Calculated change in volume per atom, distance to the site's neighbours and maximum atomic spin moment, chromium-doped crystals that contain sulfur

I computed change in volume per atom, distance to the site's neighbours and maximum atomic spin moment for 6 chromium-doped crystals that contain sulfur with r2SCAN, using the unnamed plane-wave code. The results are in the table.

| crystal | crystal structure | defect | change in volume (%) | mean distance to neighbours (Å) | max. spin moment of an atom (μB) |
|---|---|---|---|---|---|
| Rb4Ni3Pd3S8 | C2 | Cr-doped, cell of 36 atoms | 1.18 | 2.37 | 3.2 |
| ZnS | wurtzite | Cr-doped, cell of 36 atoms | 0.48 | 2.39 | 3.5 |
| Cu2ZnSnS4 | I-4 | Cr-doped, cell of 32 atoms | 0.39 | 2.38 | 3.5 |
| CdS | zinc blende | Cr-doped, cell of 32 atoms | −1.07 | 2.41 | 3.5 |
| CuSbS2 | Pnma | Cr-doped, cell of 32 atoms | 1.05 | 2.40 | 3.7 |
| CuInS2 | I-42d | Cr-doped, cell of 40 atoms | 1.14 | 2.44 | 3.9 |

The maximum atomic spin moment ranges from 3.2 μB for Cr-doped Rb4Ni3Pd3S8 to 3.9 μB for Cr-doped CuInS2. The distance to the site's neighbours and the maximum atomic spin moment tend to rise together in this table.

Cr-doped CdS and Cr-doped CuSbS2 go against this. Cr-doped CdS has the larger distance to the site's neighbours (2.41 Å against 2.40 Å), yet its maximum atomic spin moment is smaller: 3.5 μB against 3.7 μB. I split the table: 3 crystals contain copper, with a mean maximum atomic spin moment of 3.7 μB. The rest have a mean of 3.4 μB.